The density and band gap below were calculated for 20 crystals of space group P3m1 that contain sulfur with PBE, using VASP 6.6.1. Mean atomic masses are fixed by the formulas and need no calculation.

| crystal | density (g/cm³) | band gap (eV) | mean atomic mass (u) |
|---|---|---|---|
| PtSO | 8.638 | 0.92 | 81.05 |
| GaBi2Sb3S | 6.887 | 0.00 | 126.43 |
| CdHg3S4 | 6.527 | 0.00 | 105.30 |
| Bi3Te2S | 6.141 | 0.00 | 152.37 |
| Cd3HgS4 | 5.287 | 0.53 | 83.26 |
| Cd5HgS6 | 5.019 | 0.63 | 79.58 |
| RbTlS | 4.899 | 1.53 | 107.30 |
| AlTlS3 | 4.717 | 0.41 | 65.51 |
| CrSiS | 4.658 | 0.00 | 37.38 |
| ZnCdTeS4 | 4.505 | 0.00 | 61.95 |
| Zn3SeS2 | 4.399 | 1.43 | 56.54 |
| MgZn3Se3S | 4.317 | 1.50 | 61.18 |
| Zn2CdS3 | 4.255 | 1.41 | 56.56 |
| ZnS | 4.007 | 2.04 | 48.72 |
| Ga2SeS3 | 4.005 | 0.00 | 52.43 |
| MgCd2S3 | 3.815 | 1.53 | 57.55 |
| MgZn5S6 | 3.642 | 2.11 | 45.30 |
| MgZn2S3 | 3.289 | 2.23 | 41.87 |
| MgS | 2.029 | 3.36 | 28.18 |
| Be2S5 | 1.475 | 2.26 | 25.47 |

For the 5 crystals that contain magnesium, the mean band gap comes to 2.15 eV. The remaining crystals give 0.74 eV. By and large, the crystals with the larger band gap are those with the lower density. RbTlS and Ga2SeS3 break the pattern. The band gap of RbTlS is larger (1.53 eV against 0.00 eV), but its density is higher (4.899 g/cm³ against 4.005 g/cm³).

As a rule, band gaps calculated with PBE fall below measured values.